### Results for crystals of space group Pm-3m: Young's modulus, formation energy and longitudinal speed of sound

The following table gives calculated values for 10 crystals of space group Pm-3m: the Young's modulus, formation energy and longitudinal speed of sound, obtained with r2SCAN in the unnamed plane-wave code.

| crystal | Young's modulus (GPa) | formation energy (eV/atom) | longitudinal speed of sound (km/s) |
|---|---|---|---|
| Y3MgN | 125.24 | -0.850 | 5.737 |
| Ti4Fe8Sn3C | 269.30 | 0.209 | 6.501 |
| CeZr3O8 | 269.17 | -3.661 | 7.611 |
| Ce3ZrO8 | 220.92 | -3.676 | 6.770 |
| Y4Bi3Sb | 92.79 | -1.213 | 3.857 |
| Sr4Te3S | 60.50 | -2.085 | 3.962 |
| Ca3VO4 | 217.92 | -2.901 | 8.061 |
| CdPb3Te4 | 57.26 | -0.458 | 3.079 |
| NbO | 396.46 | -2.220 | 8.081 |
| Sr4TeS3 | 74.92 | -2.290 | 4.694 |

The longitudinal speed of sound mostly follows the Young's modulus: crystals with a higher Young's modulus generally show a higher longitudinal speed of sound. The trend does not hold for Ti4Fe8Sn3C and Ca3VO4. Although Ti4Fe8Sn3C has the higher Young's modulus, 269.30 GPa compared with 217.92 GPa, its longitudinal speed of sound of 6.501 km/s is lower than that of Ca3VO4, 8.061 km/s. With 396.46 GPa, the Young's modulus of NbO is the highest in the table. The Young's modulus of CdPb3Te4, 57.26 GPa, is the lowest. If we take only the 3 crystals that contain tellurium, the mean Young's modulus is 64.23 GPa. The crystals outside this group give a mean of 227.40 GPa.